### Bulk modulus, formation energy and transverse speed of sound of crystals of space group Cm

The bulk modulus, formation energy and transverse speed of sound of 14 crystals of space group Cm are shown below. They were computed with UPET at the PET-MAD-S 1.6 level.

```
crystal,bulk modulus (GPa),formation energy (eV/atom),transverse speed of sound (km/s)
Ag2SbPS6,16.0,-0.17,1.407
K4Se5S,16.6,-0.96,1.703
MgCd5TeSe5,45.4,-0.84,1.730
ZnCd5TeSe5,47.1,-0.74,1.736
AlGa4In2AuSb8,49.8,-0.16,1.912
MgZnHg6Se2S6,53.8,-0.48,1.492
Zn3Te2S,54.0,-0.68,2.224
In3BAs2P2,69.6,-0.13,2.320
Al6As5P,69.6,-0.63,3.432
TaNbW2As8,120.8,-0.33,2.824
Ta2Nb4AsP5,167.1,-1.03,3.445
WMoSiGe3,173.3,-0.06,3.833
NaLiSi4N6,173.9,-1.28,6.290
ZrWN,241.7,-0.82,3.047
```

ZrWN has the highest bulk modulus in the table (241.7 GPa). The lowest belongs to Ag2SbPS6 (16.0 GPa). Most crystals with a higher transverse speed of sound also show a higher bulk modulus.

The tendency does not hold for MgCd5TeSe5 and MgZnHg6Se2S6. The transverse speed of sound of MgCd5TeSe5 is higher: 1.730 km/s against 1.492 km/s. But its bulk modulus is lower: 45.4 GPa against 53.8 GPa. Ta2Nb4AsP5 is another exception. Its transverse speed of sound of 3.445 km/s is higher than that of ZrWN (3.047 km/s), yet its bulk modulus of 167.1 GPa is lower than the 241.7 GPa of ZrWN. Averaged over the 3 crystals that contain tungsten, the bulk modulus is 178.6 GPa. Averaged over the others, it is 69.4 GPa.